## Table of maximum shift of a host atom, defect formation energy and outward shift of the neighbours for point defects in crystals that contain aluminium

Listed are 9 point defects in crystals that contain aluminium. For each, maximum shift of a host atom, defect formation energy and outward shift of the neighbours were calculated with SevenNet-l3i5, using SevenNet.

| crystal | crystal structure | defect | max. shift of a host atom (Å) | defect formation energy (eV) | mean outward shift of neighbours (Å) |
|---|---|---|---|---|---|
| Al2AsP | P3m1 | As vacancy, cell of 35 atoms | 0.4 | 3.5 | -0.22 |
| Al7Cu | C2/m | Cu-on-Al antisite (site 2 of 4), cell of 32 atoms | 0.3 | -0.2 | -0.03 |
| GaAlN2 | P3m1 | Ga vacancy (site 1 of 2), cell of 31 atoms | 0.2 | 7.2 | 0.20 |
| YAlO3 | Imma | O vacancy (5-fold site), cell of 39 atoms | 0.1 | 7.7 | -0.10 |
| AlGa3In2Sb6 | Cm | In-on-Sb antisite (site 1 of 6), cell of 24 atoms | 0.0 | 0.7 | 0.01 |
| Al2SbP | P-4m2 | P vacancy, cell of 31 atoms | 0.4 | 3.4 | -0.39 |
| Al4As3P | Pmm2 | Al-on-P antisite, −2.4% biaxial strain in the (001) plane, cell of 32 atoms | 0.2 | 3.4 | 0.16 |
| Al7As6P | R3m | Al-on-As antisite (site 5 of 6), cell of 42 atoms | 0.1 | 2.9 | 0.11 |
| CaAlF5 | C2/c | Al vacancy, cell of 27 atoms | 0.8 | 16.2 | 0.14 |

Maximum shift of a host atom and outward shift of the neighbours show no clear relation in this table. Outward shift of the neighbours: maximum 0.20 Å for the Ga vacancy in GaAlN2, minimum -0.39 Å for the P vacancy in Al2SbP.

Each defect is neutral, and its energy is computed for atoms exchanged with the pure elements.